Mean nearest-neighbour distance and surface energy of films with (010) faces

For each of 13 films with (010) faces, we calculated the mean nearest-neighbour distance and surface energy with PET-OMAD-S, using UPET.

```
crystal	crystal structure	film	mean nearest-neighbour distance (Å)	surface energy (J/m²)
CaMgC2N4(010)	C2/m	5.2 Å	1.4734	0.71
GeTe2O6(010)	P2_1/c	10.3 Å	1.9303	0.55
InAlN2(010)	Pna2_1	16.6 Å	1.9343	1.83
Sr2ZnWO6(010)	P2_1/c	8.5 Å	1.9743	1.12
NiGe(010)	Pnma	3.5 Å	2.3220	1.49
Pd2SiGe(010)	Pmc2_1	6.3 Å	2.4056	1.66
TiIrSi2(010)	Pmc2_1	4.7 Å	2.4120	1.51
AlGa2As3(010)	Imm2	18.3 Å	2.4431	0.63
HfTiSi2(010)	Pmn2_1	6.6 Å	2.4863	2.56
ZrSi(010)	Pnma	3.8 Å	2.5263	2.03
W3Mo2(010)	Fmmm	8.9 Å	2.6520	3.28
InCuTe2(010)	C2/m	8.3 Å	2.6972	0.44
InAgSn(010)	Amm2	3.5 Å	2.7823	0.59
```

The surface energy ranges from 0.44 J/m² for InCuTe2(010) to 3.28 J/m² for W3Mo2(010). Knowing the surface energy of a crystal in this set tells us little about its mean nearest-neighbour distance. Averaged over the 4 crystals that contain silicon, the surface energy is 1.94 J/m². For the remaining crystals the mean is 1.18 J/m².